Below you will find 13 crystals that contain bromine. Their density, minimum direct gap and mean nearest-neighbour distance were computed with GFN1-xTB in tblite. The mean atomic mass column is not computed by the method. It is fixed by the formula of each crystal.

```
crystal,structure,density (g/cm³),minimum direct gap (eV),mean atomic mass (u),mean nearest-neighbour distance (Å)
Cu4BrCl3,P4/mmm,5.507,0.45,55.1,2.7567
Cu5Br4F,I4/mmm,5.565,0.82,65.6,2.4517
Ag4BrCl3,P4/mmm,6.443,0.97,77.2,2.9350
Cu3BrCl2,Immm,5.324,1.48,56.9,2.5417
Ag2IBr,C2/m,6.483,1.74,105.6,2.9398
Ag5Br4F,I4/mmm,5.930,1.77,87.8,2.6269
Cu2BrCl,P3m1,4.450,1.82,60.6,2.4232
LiAg3Br4,C2/m,5.748,1.99,81.3,2.7827
Cu3AgBr4,P-43m,4.918,2.10,77.3,2.5459
CuBr,zinc blende,4.861,2.18,71.7,2.5153
NaAg4Br5,C2/m,5.742,2.21,85.4,2.8612
Cu2HgBr4,I-42m,5.415,2.49,92.5,2.5198
Ag2IBr,P4/nmm,6.469,2.64,105.6,2.9104
```

If you compare pairs of crystals, the one with the higher density mostly also has the larger mean nearest-neighbour distance. Compare Cu5Br4F with Cu3AgBr4: Cu5Br4F has a higher density (5.565 g/cm³ versus 4.918 g/cm³), and still its mean nearest-neighbour distance of 2.4517 Å is smaller than the 2.5459 Å of Cu3AgBr4. A further counterexample: Ag5Br4F has a higher density than NaAg4Br5 (5.930 g/cm³ and 5.742 g/cm³), yet the mean nearest-neighbour distance of Ag5Br4F is smaller, at 2.6269 Å against 2.8612 Å for NaAg4Br5.